We calculated the surface energy and density of states near the Fermi level of 8 films with (001) faces that contain silver with PBEsol. The calculations used Quantum ESPRESSO. The table gives the results.

```
crystal,crystal structure,film,surface energy (J/m²),DOS within 0.2 eV of the Fermi level (states/eV per atom)
Zr2Ag(001),I4/mmm,18.2 Å,2.4,1.05
AgW2(001),Fmmm,6.9 Å,4.0,0.96
ZrAgGe(001),I4/mmm,21.5 Å,1.7,0.41
Al3Ag(001),C2/m,9.6 Å,1.0,0.36
MgAg2(001),Cmcm,11.9 Å,0.9,0.34
Ag(001),fcc,6.2 Å,1.1,0.34
AgAu4(001),C2/m,6.1 Å,1.2,0.33
Mg2Ag(001),I4/mmm,10.1 Å,0.8,0.32
```

The density of states near the Fermi level ranges from 0.32 states/eV per atom for Mg2Ag(001) to 1.05 states/eV per atom for Zr2Ag(001). In most cases, a higher surface energy goes with a higher density of states near the Fermi level. An exception is AgAu4(001). Its surface energy of 1.2 J/m² is higher than the 1.0 J/m² of Al3Ag(001). Its density of states near the Fermi level of 0.33 states/eV per atom is lower than the 0.36 states/eV per atom of Al3Ag(001).